**Minimum direct gaps in crystals that contain oxygen from calculations**

This table lists the minimum direct gaps of 7 crystals that contain oxygen. The values were calculated with mBJ in VASP. Before these calculations, all structures were relaxed with PBE. Unlike the other values, the mean atomic mass is not a result of the calculations. It is taken from the formula.

```
crystal    structure  minimum direct gap (eV)  mean atomic mass (u)
Si3SnO8          P-4                    6.051                 27.58
GeO2        P4_12_12                    5.464                 34.88
SnSiO4            P2                    4.642                 35.13
MgZn4O5          R3m                    2.717                 36.58
MgSnO2            Pm                    2.736                 43.75
HfCd2SnO6         R3                    3.344                 61.80
Tl6TeO6          R-3                    2.297                111.53
```

Crystals with a higher mean atomic mass tend to have a smaller minimum direct gap. This is a general trend and not a strict rule. The trend does not hold for HfCd2SnO6 and MgZn4O5. HfCd2SnO6 has a mean atomic mass of 61.80 u, while MgZn4O5 has 36.58 u. However, HfCd2SnO6 has a minimum direct gap of 3.344 eV, which is larger than the 2.717 eV of MgZn4O5. Among these crystals, the minimum direct gap is largest for Si3SnO8, with 6.051 eV. It is smallest for Tl6TeO6, with 2.297 eV.